## Table of change in volume per atom and distance to the site's neighbours for point defects in crystals that contain nitrogen

The following table gives change in volume per atom and distance to the site's neighbours for 7 point defects in crystals that contain nitrogen. The values were obtained with PET-OMAD-S, as implemented in UPET 0.3.1.

| crystal | crystal structure | defect | change in volume (%) | mean distance to neighbours (Å) |
|---|---|---|---|---|
| NbN | WC type | 12.5% Mo | -0.993 | 2.185 |
| AlIn5N6 | P3m1 | Sn-doped, cell of 36 atoms | -0.074 | 2.078 |
| Al2Ga3InN6 | Cm | 16.7% Ge | -0.014 | 1.901 |
| Ta3VW2N6 | Pmm2 | 8.33% O | 0.268 | 2.234 |
| TiMo3N4 | P-3m1 | 6.25% S | 2.891 | 2.269 |
| Hf3TiN4 | R-3m | S-doped, cell of 32 atoms | 3.128 | 2.430 |
| Sc5N4 | R-3m | 6.25% P | 3.442 | 2.408 |

As a tendency, the distance to the site's neighbours is larger for the crystals with a larger change in volume per atom. The tendency fails for Al2Ga3InN6 with 16.7% Ge and NbN with 12.5% Mo. Although Al2Ga3InN6 with 16.7% Ge has the larger change in volume per atom, -0.014 % against -0.993 %, its distance to the site's neighbours of 1.901 Å is smaller than the 2.185 Å of NbN with 12.5% Mo.